The table lists the minimum direct gaps of 9 crystals that contain copper, calculated with r2SCAN0 in VASP 6.6.1. Before these calculations, all structures had been relaxed with r2SCAN. Mean atomic masses are taken from the formulas, while all other values are calculated.

| crystal | structure | minimum direct gap (eV) | mean atomic mass (u) |
|---|---|---|---|
| CuAgC4N6 | Amm2 | 4.730 | 25 |
| TiCu2HgS4 | I-42m | 2.277 | 63 |
| ZnCu2SnSe3S | P1 | 1.790 | 73 |
| Cu2HgSnSeS3 | Cm | 1.405 | 78 |
| Cu2ZnSnSe4 | I-4 | 1.606 | 78 |
| HfCu2HgSeS3 | Cm | 2.540 | 85 |
| Cu2HgSiTe4 | I-42m | 1.605 | 108 |
| CdCu2SnTe4 | I-42m | 1.430 | 109 |
| CuAgHgSnTe4 | I-4 | 0.979 | 125 |

The largest minimum direct gap in the table belongs to CuAgC4N6 (4.730 eV), the smallest to CuAgHgSnTe4 (0.979 eV). Crystals with a higher mean atomic mass mostly have a smaller minimum direct gap, though not without exception. The tendency does not hold for HfCu2HgSeS3 and ZnCu2SnSe3S. With 85 u against 73 u, HfCu2HgSeS3 leads in mean atomic mass, while its minimum direct gap of 2.540 eV is larger than the 1.790 eV of ZnCu2SnSe3S.